**Crystals of two elements: maximum atomic spin moment, Fermi velocity and density**

The table holds calculated maximum atomic spin moment, Fermi velocity and density for 13 crystals of two elements. The method was r2SCAN, and the program was VASP.

| crystal | structure | max. spin moment of an atom (μB) | mean Fermi velocity (×10⁵ m/s) | density (g/cm³) |
|---|---|---|---|---|
| ZrCo3 | Cu3Au type | 1.17 | 2.677 | 8.6 |
| AuRh3 | Cu3Au type | 0.73 | 2.895 | 14.3 |
| TiIn | CsCl type | 0.82 | 2.960 | 7.0 |
| Co3Mo | Cu3Au type | 0.52 | 2.985 | 10.0 |
| NbCo | WC type | 1.35 | 3.349 | 8.7 |
| Ni3Pd | Fm-3m | 0.77 | 3.590 | 9.9 |
| LiGd | CsCl type | 7.22 | 3.679 | 5.1 |
| CrSb | NiAs type | 3.38 | 4.491 | 6.8 |
| CoNi | P4/mmm | 1.94 | 4.567 | 9.2 |
| Fe3Si | Cu3Au type | 2.60 | 4.740 | 7.0 |
| Fe3Sn | Cu3Au type | 2.77 | 5.543 | 8.5 |
| CoAg | R-3m | 1.99 | 5.608 | 9.6 |
| CrSi2 | fluorite | 3.14 | 7.396 | 3.9 |

There is a trend. A higher density tends to go with a smaller maximum atomic spin moment. The trend has exceptions. One is CoAg. Its density is 9.6 g/cm³, above the 7.0 g/cm³ of TiIn. But its maximum atomic spin moment, 1.99 μB, is larger than the 0.82 μB of TiIn. LiGd has the largest maximum atomic spin moment in the table, 7.22 μB. The smallest maximum atomic spin moment belongs to Co3Mo, with 0.52 μB.